### Calculated mean nearest-neighbour distance, elastic constant C12 and elastic constant C11 of crystals of space group P-6m2

Below are calculated values of mean nearest-neighbour distance, elastic constant C12 and elastic constant C11 for 14 crystals of space group P-6m2. All calculations used PET-OMat-S in UPET.

```json
[
  {"crystal": "LaY2", "mean nearest-neighbour distance (Å)": 3.5952, "C12 (GPa)": 18, "C11 (GPa)": 52.3},
  {"crystal": "KMg7", "mean nearest-neighbour distance (Å)": 3.2634, "C12 (GPa)": 31, "C11 (GPa)": 20.0},
  {"crystal": "Zr7V", "mean nearest-neighbour distance (Å)": 3.0484, "C12 (GPa)": 91, "C11 (GPa)": 114.9},
  {"crystal": "Pt9Re", "mean nearest-neighbour distance (Å)": 2.7695, "C12 (GPa)": 227, "C11 (GPa)": 326.8},
  {"crystal": "Rb2HfCdS4", "mean nearest-neighbour distance (Å)": 2.6492, "C12 (GPa)": 42, "C11 (GPa)": 41.3},
  {"crystal": "Co2AgPd", "mean nearest-neighbour distance (Å)": 2.6422, "C12 (GPa)": 119, "C11 (GPa)": 235.6},
  {"crystal": "NiCu6Pt", "mean nearest-neighbour distance (Å)": 2.5573, "C12 (GPa)": 140, "C11 (GPa)": 237.0},
  {"crystal": "Cr3Fe3Pb2", "mean nearest-neighbour distance (Å)": 2.4724, "C12 (GPa)": 81, "C11 (GPa)": 162.2},
  {"crystal": "NbMnFe4", "mean nearest-neighbour distance (Å)": 2.4660, "C12 (GPa)": 56, "C11 (GPa)": 195.6},
  {"crystal": "Ti4ZnSnC2", "mean nearest-neighbour distance (Å)": 2.3247, "C12 (GPa)": 78, "C11 (GPa)": 252.3},
  {"crystal": "Ti4ZnSiC2", "mean nearest-neighbour distance (Å)": 2.2790, "C12 (GPa)": 86, "C11 (GPa)": 271.6},
  {"crystal": "YGaIn2O6", "mean nearest-neighbour distance (Å)": 2.1048, "C12 (GPa)": 144, "C11 (GPa)": 208.7},
  {"crystal": "Cr4MoN5", "mean nearest-neighbour distance (Å)": 2.0462, "C12 (GPa)": 218, "C11 (GPa)": 587.1},
  {"crystal": "Li2TaZnO4", "mean nearest-neighbour distance (Å)": 1.9631, "C12 (GPa)": 136, "C11 (GPa)": 210.8}
]
```

As a rule, the elastic constant C11 is higher for the crystals whose elastic constant C12 is higher. Compare YGaIn2O6 and Ti4ZnSiC2. The elastic constant C12 is 144 GPa for YGaIn2O6 and 86 GPa for Ti4ZnSiC2, and the elastic constant C11 is 208.7 GPa for YGaIn2O6 and 271.6 GPa for Ti4ZnSiC2. The crystal with the higher elastic constant C12 thus has the lower elastic constant C11, against the tendency.